# Oxygen-doped crystals: maximum gap near the Fermi level and substitution energy

The table lists 12 oxygen-doped crystals with their maximum gap near the Fermi level and substitution energy. All values were calculated with PBE in GPAW.

| crystal | crystal structure | defect | max. gap near the Fermi level (eV) | substitution energy (eV) |
|---|---|---|---|---|
| Cu3TeS3Cl | R3m | O-doped, +0.8% biaxial strain in the (0001) plane, cell of 32 atoms | 0.5 | 0.676 |
| Si3N4 | I-43d | O-doped, cell of 28 atoms | 3.6 | 0.751 |
| Si5Ge7N16 | P1 | O-doped, cell of 28 atoms | 1.8 | -0.490 |
| B6PN5 | Cm | O-doped, cell of 36 atoms | 0.6 | 1.901 |
| B2PN | Cm | O-doped, cell of 24 atoms | 0.6 | -0.452 |
| ScAl2InN4 | Pm | O-doped, cell of 32 atoms | 1.6 | -1.467 |
| TiHgN2 | P3m1 | O-doped, cell of 36 atoms | 1.0 | -2.244 |
| YScIn2N4 | R-3m | O-doped, cell of 32 atoms | 1.6 | -1.851 |
| Ge3N4 | I-43d | O-doped, cell of 28 atoms | 1.0 | -0.833 |
| CsCl | CsCl type | O-doped, cell of 32 atoms | 3.5 | 3.405 |
| Sc4InN5 | C2/m | O-doped, cell of 30 atoms | 0.8 | -2.767 |
| Hf2SN2 | P6_3/mmc | O-doped, cell of 30 atoms | 1.0 | -2.032 |

There is no clear link between substitution energy and maximum gap near the Fermi level in this table. The mean substitution energy is -2.028 eV for the 3 crystals that contain indium, and 0.076 eV for the rest. Of all the crystals here, O-doped CsCl has the highest substitution energy: 3.405 eV. At the other end sits O-doped Sc4InN5, with -2.767 eV.

We treat neutral defects only. Their energies refer to exchange of atoms with the pure elements.